We calculated the density of states near the Fermi level, outward shift of the neighbours and defect formation energy of 15 point defects in crystals that contain yttrium. The method was r2SCAN, and the runs were done in the unnamed plane-wave code.

```
crystal,crystal structure,defect,DOS within 0.4 eV of the Fermi level (states/eV per atom),mean outward shift of neighbours (Å),defect formation energy (eV)
Y3Au4,R-3,"Au vacancy (site 3 of 3), cell of 27 atoms",0.62,-0.02,1.90
Ba2YCu3O8,P4/mmm,"O vacancy (site 3 of 3), cell of 27 atoms",0.31,0.06,-0.09
YSc4N5,I4/mmm,"Y vacancy, cell of 49 atoms",0.22,0.12,9.28
YIn5Co,P4/mmm,"Co vacancy, cell of 27 atoms",0.42,-0.02,0.38
Y2BiO2,I4/mmm,"O vacancy, cell of 24 atoms",0.23,0.11,6.57
Y4TeSe2,R-3m,"Se vacancy, cell of 27 atoms",0.65,-0.13,4.58
YMgAg,P-62m,"Mg-on-Ag antisite, cell of 27 atoms",0.82,0.10,0.19
YGa3Pt,I-4m2,"Pt-on-Ga antisite (5-fold site), cell of 25 atoms",0.40,0.02,-0.45
LuYB4C4,P4/m,"Y-on-Lu antisite, cell of 40 atoms",0.16,0.02,-0.30
Y2Al4FeGe2,I4/mmm,"Ge-on-Al antisite, cell of 36 atoms",0.33,0.01,0.25
Y2InCu,P4/mmm,"Cu-on-In antisite, cell of 32 atoms",0.72,-0.11,0.64
YAlRu3Si,P-6m2,"Al-on-Y antisite, cell of 36 atoms",0.82,-0.04,3.25
Y2AlSi2,Immm,"Al-on-Y antisite, cell of 35 atoms",0.39,-0.01,3.19
YMg,P-6m2,"Mg-on-Y antisite (next to 12 Y), cell of 24 atoms",1.04,-0.03,-0.07
Y8SbAs3Te4,R-3m,"Y vacancy (next to 3 As and 3 Te), cell of 31 atoms",0.31,0.02,2.37
```

Put the density of states near the Fermi level next to the outward shift of the neighbours. Where the density of states near the Fermi level is higher, the outward shift of the neighbours is mostly smaller. Compare the Mg-on-Ag antisite in YMgAg with the Al-on-Y antisite in Y2AlSi2. The density of states near the Fermi level is 0.82 states/eV per atom for the Mg-on-Ag antisite in YMgAg and 0.39 states/eV per atom for the Al-on-Y antisite in Y2AlSi2. The outward shift of the neighbours is 0.10 Å for the Mg-on-Ag antisite in YMgAg and −0.01 Å for the Al-on-Y antisite in Y2AlSi2. So here the trend breaks, since the outward shift of the neighbours of the Mg-on-Ag antisite in YMgAg is larger.

Likewise for the Mg-on-Y antisite in YMg compared with the Se vacancy in Y4TeSe2. The higher density of states near the Fermi level belongs to the Mg-on-Y antisite in YMg, with 1.04 states/eV per atom against 0.65 states/eV per atom. Its outward shift of the neighbours should then follow the tendency. Instead it is larger, with −0.03 Å against −0.13 Å for the Se vacancy in Y4TeSe2. The Y vacancy in YSc4N5 has the largest outward shift of the neighbours here, 0.12 Å. The Se vacancy in Y4TeSe2 has the smallest, −0.13 Å.